### Table of surface energy and mean nearest-neighbour distance for films that contain nitrogen

11 films that contain nitrogen were calculated with MACE-MPA-0 in MACE. The table gives their surface energy and mean nearest-neighbour distance.

```
crystal        crystal structure    film  surface energy (J/m²)  mean nearest-neighbour distance (Å)
Hf3C2N(001)               I4/mmm  13.7 Å                    2.0                               2.2411
Zr2HfN3(010)                C2/m   4.8 Å                    2.6                               2.2146
Hf2TiN3(001)                Immm  18.7 Å                    2.5                               2.1804
ScInN2(010)                 C2/m   8.2 Å                    1.9                               2.1772
Zr3Hf2N5(100)               C2/m   9.3 Å                    2.5                               2.1570
HfTiN(100)                  Cmmm  13.9 Å                    1.9                               2.1198
TaN(10-10)                 P-62m  12.0 Å                    1.7                               2.0603
CrMoCN(11-20)               P3m1   7.0 Å                    2.2                               1.9824
Al3AsN2(100)                Imm2   8.2 Å                    1.1                               1.9747
GaN(110)             zinc blende   7.9 Å                    1.5                               1.9130
ZnGeN2(010)               P2_1/c  15.9 Å                    1.3                               1.8943
```

Zr2HfN3(010) has the highest surface energy in the table, 2.6 J/m², and Al3AsN2(100) the lowest, 1.1 J/m². Where the surface energy is higher, the mean nearest-neighbour distance is usually larger too. Zr3Hf2N5(100) and Hf3C2N(001) go against this: Zr3Hf2N5(100) has the higher surface energy (2.5 J/m² against 2.0 J/m²), yet its mean nearest-neighbour distance is smaller, 2.1570 Å against 2.2411 Å. For the remaining entries the mean surface energy is 1.6 J/m², against 2.3 J/m² for the 5 that contain hafnium.